The following table gives volume per atom, density of states near the Fermi level, transverse speed of sound and density for 9 crystals with the fcc structure. The values were obtained from PBE+rVV10L calculations performed with VASP.

| crystal | volume per atom (Å³) | DOS within 0.2 eV of the Fermi level (states/eV per atom) | transverse speed of sound (km/s) | density (g/cm³) |
|---|---|---|---|---|
| Ni | 10.741 | 1.7 | 3.277 | 9.07 |
| Ag | 17.378 | 0.3 | 1.731 | 10.31 |
| Co | 10.769 | 1.2 | 3.426 | 9.09 |
| Cu | 11.811 | 0.3 | 2.445 | 8.93 |
| Pt | 15.455 | 1.8 | 1.676 | 20.96 |
| Rh | 13.885 | 1.3 | 3.621 | 12.31 |
| Ru | 13.704 | 1.1 | 4.001 | 12.25 |
| Au | 17.665 | 0.3 | 1.068 | 18.52 |
| Fe | 10.438 | 1.5 | 4.069 | 8.88 |

The table shows transverse speed of sound and volume per atom moving in opposite directions: where the transverse speed of sound is higher, the volume per atom is mostly smaller. The tendency does not hold for Ru and Ni. Although Ru has a higher transverse speed of sound (4.001 km/s, against 3.277 km/s for Ni), its volume per atom of 13.704 Å³ is larger than the 10.741 Å³ of Ni. Among the crystals listed, Fe has the highest transverse speed of sound (4.069 km/s) and Au the lowest (1.068 km/s).